Here we look at 11 point defects in crystals that contain silicon. Their change in volume per atom and density of states near the Fermi level, given in the table, come from calculations with r2SCAN carried out in VASP.

```
crystal	crystal structure	defect	change in volume (%)	DOS within 0.4 eV of the Fermi level (states/eV per atom)
BaSi2	CdI2 type	W-doped, cell of 27 atoms	-2.507	0.44
MgCuSi	P-62m	11.1% Mn	-1.651	0.34
SiGe5Sn2	P3m1	20% P	-0.820	0.33
Si4GeC	P3m1	Al-doped, cell of 24 atoms	-0.599	0.10
CoNi2Si6	Immm	Fe-doped, cell of 36 atoms	0.070	0.15
Ti2Si3Ge	P2/c	8.33% Nb	0.299	0.32
Ta6SiGe	Pm-3	Al-doped, cell of 32 atoms	0.612	0.90
NbSi2C3	P3m1	B-doped, cell of 24 atoms	1.334	0.31
HfTi2TaSi8	Pm	Mg-doped, cell of 24 atoms	1.935	0.28
Pt2Si	I4/mmm	Sn-doped, cell of 24 atoms	2.495	0.36
ScZnSi	P-6m2	As-doped, cell of 36 atoms	3.275	0.41
```

The change in volume per atom is largest for As-doped ScZnSi, at 3.275 %, and smallest for W-doped BaSi2, at −2.507 %. The change in volume per atom does not follow the density of states near the Fermi level in any obvious way here.